This entry records the transverse speed of sound, elastic constant C44, elastic constant C13 and elastic constant C12 of 19 crystals that contain vanadium. The values came from PET-MAD-S 1.6 calculations run in UPET.

<table>
<tr><th>crystal</th><th>structure</th><th>transverse speed of sound (km/s)</th><th>C44 (GPa)</th><th>C13 (GPa)</th><th>C12 (GPa)</th></tr>
<tr><td>TaVAl6</td><td>P4/mmm</td><td>4.38</td><td>104</td><td>47.4</td><td>102</td></tr>
<tr><td>NbVCO</td><td>P3m1</td><td>3.46</td><td>50</td><td>162.0</td><td>162</td></tr>
<tr><td>Sc2VN3</td><td>P-3m1</td><td>5.83</td><td>180</td><td>127.9</td><td>146</td></tr>
<tr><td>Ti3VAl2N2</td><td>P3m1</td><td>5.06</td><td>135</td><td>91.2</td><td>39</td></tr>
<tr><td>V2C</td><td>CdI2 type</td><td>4.47</td><td>64</td><td>93.2</td><td>88</td></tr>
<tr><td>NbVBC</td><td>P3m1</td><td>5.17</td><td>206</td><td>127.3</td><td>179</td></tr>
<tr><td>Ti3VC4</td><td>I4/mmm</td><td>5.77</td><td>147</td><td>106.4</td><td>109</td></tr>
<tr><td>Sr2VInO6</td><td>P4/mmm</td><td>3.91</td><td>69</td><td>77.5</td><td>93</td></tr>
<tr><td>ScV2N2Cl</td><td>P-6m2</td><td>4.41</td><td>70</td><td>126.0</td><td>23</td></tr>
<tr><td>TiVC2</td><td>P4/mmm</td><td>5.63</td><td>141</td><td>77.5</td><td>150</td></tr>
<tr><td>NaLiV2O4</td><td>P-3m1</td><td>5.02</td><td>87</td><td>44.7</td><td>128</td></tr>
<tr><td>Ta3VO10</td><td>P-4</td><td>2.72</td><td>45</td><td>30.0</td><td>-2</td></tr>
<tr><td>TaVC</td><td>P3m1</td><td>3.28</td><td>77</td><td>128.5</td><td>96</td></tr>
<tr><td>Nb2VCN2</td><td>I4/mmm</td><td>3.84</td><td>74</td><td>106.4</td><td>312</td></tr>
<tr><td>TaVRu2</td><td>P4/mmm</td><td>2.25</td><td>47</td><td>144.4</td><td>111</td></tr>
<tr><td>V2PC</td><td>P4/mmm</td><td>4.42</td><td>69</td><td>94.1</td><td>220</td></tr>
<tr><td>ZrHfVN3</td><td>P3m1</td><td>3.86</td><td>179</td><td>158.6</td><td>137</td></tr>
<tr><td>Ba2VInO6</td><td>P4/mmm</td><td>3.70</td><td>85</td><td>78.9</td><td>98</td></tr>
<tr><td>VWN</td><td>P4/nmm</td><td>3.04</td><td>86</td><td>145.8</td><td>270</td></tr>
</table>

Crystals with a higher elastic constant C44 mostly had a higher transverse speed of sound as well. Against this tendency, the transverse speed of sound of VWN (3.04 km/s) was lower than that of V2C (4.47 km/s), even though VWN had the higher elastic constant C44 (86 GPa against 64 GPa). Another exception was found for ZrHfVN3 and NaLiV2O4. ZrHfVN3 showed a higher elastic constant C44 than NaLiV2O4, 179 GPa against 87 GPa, while its transverse speed of sound was lower, 3.86 km/s against 5.02 km/s. The mean transverse speed of sound was 5.49 km/s among the 3 crystals that contain titanium and 3.98 km/s among the rest. The transverse speed of sound was highest for Sc2VN3 (5.83 km/s) and lowest for TaVRu2 (2.25 km/s). Sc2VN3 and ZrHfVN3 had nearly the same elastic constant C44 (180 GPa and 179 GPa) but clearly different values of transverse speed of sound (5.83 km/s and 3.86 km/s).